Maximum zone-centre phonon frequency without LO shift, formation energy and shear modulus for a set of crystals that contain titanium

Below, 6 crystals that contain titanium are compared by their maximum zone-centre phonon frequency without LO shift, formation energy and shear modulus. Every entry is a calculated result, obtained with SevenNet-0 in SevenNet 0.13.0.

```
crystal            max. phonon at Γ, no LO shift (cm⁻¹)  formation energy (eV/atom)  shear modulus (GPa)
TiCo3Cu4 (P3m1)                                   292.9                        0.07                   31
TiW3C2 (P6_3/mmc)                                 542.4                        0.03                   24
Ti4CrFe2Ir (R3m)                                  267.5                       -0.54                   36
ZrTiCrN3 (I4mm)                                   547.3                       -1.25                   87
Ti5CN4 (Immm)                                     594.1                       -1.63                  153
Hf2Ti3NbN6 (Cm)                                   569.9                       -1.67                  102
```

The maximum zone-centre phonon frequency without LO shift ranges from 267.5 cm⁻¹ for Ti4CrFe2Ir to 594.1 cm⁻¹ for Ti5CN4. The table shows a tendency for the formation energy to decrease as the maximum zone-centre phonon frequency without LO shift increases. TiCo3Cu4 and Ti4CrFe2Ir run against this tendency. TiCo3Cu4 has the higher maximum zone-centre phonon frequency without LO shift (292.9 cm⁻¹ against 267.5 cm⁻¹), yet its formation energy is higher (0.07 eV/atom against -0.54 eV/atom). Among the 3 entries that contain nitrogen, the mean maximum zone-centre phonon frequency without LO shift is 570.4 cm⁻¹. Among the other entries, it is 367.6 cm⁻¹.

Calculations of this kind do not show whether all of these crystals can be made. Some of them exist only on paper.